# A look at surface energy and mean nearest-neighbour distance across films with (001) faces

This table lists surface energy and mean nearest-neighbour distance for 15 films with (001) faces, all calculated with MACE-MPA-0+D3(BJ) in MACE.

| crystal | crystal structure | film | surface energy (J/m²) | mean nearest-neighbour distance (Å) |
|---|---|---|---|---|
| SiO2(001) | rutile | 8.1 Å | 2.96 | 1.708 |
| TiGe2O6(001) | C2 | 5.9 Å | 1.62 | 1.716 |
| ZrSiO4(001) | I4_1/a | 7.8 Å | 1.20 | 1.742 |
| Al2O3(001) | C2/m | 11.0 Å | 1.74 | 1.772 |
| TiO2(001) | C2/m | 18.8 Å | 0.65 | 1.861 |
| ThGeO4(001) | I4_1/a | 14.3 Å | 1.12 | 1.878 |
| YTaO4(001) | P2_1 | 15.9 Å | 2.12 | 2.036 |
| Na4IrO4(001) | I4/m | 9.4 Å | 0.80 | 2.083 |
| ScInN2(001) | I4_1/amd | 4.5 Å | 1.40 | 2.194 |
| NaLuO2(001) | I4_1/amd | 7.5 Å | 1.27 | 2.206 |
| SnS2(001) | Fd-3m | 10.3 Å | 0.58 | 2.527 |
| PtSnSe(001) | P2_13 | 12.7 Å | 1.05 | 2.574 |
| SrSi2(001) | P4_132 | 6.5 Å | 0.98 | 2.626 |
| MgSe(001) | rock salt | 8.2 Å | 0.60 | 2.654 |
| RbAuTe(001) | Pmma | 14.4 Å | 0.25 | 2.964 |

Of all the crystals listed, RbAuTe(001) comes out with the largest mean nearest-neighbour distance, 2.964 Å, while SiO2(001) has the smallest, 1.708 Å. Crystals with a larger mean nearest-neighbour distance mostly have a lower surface energy. It doesn't hold for NaLuO2(001) compared with TiO2(001). Its mean nearest-neighbour distance is larger (2.206 Å against 1.861 Å), yet its surface energy, at 1.27 J/m², is higher than that of TiO2(001), at 0.65 J/m². With mean nearest-neighbour distance at 1.708 Å and 1.716 Å, SiO2(001) and TiGe2O6(001) are practically twins there, but not in surface energy, where they have 2.96 J/m² and 1.62 J/m².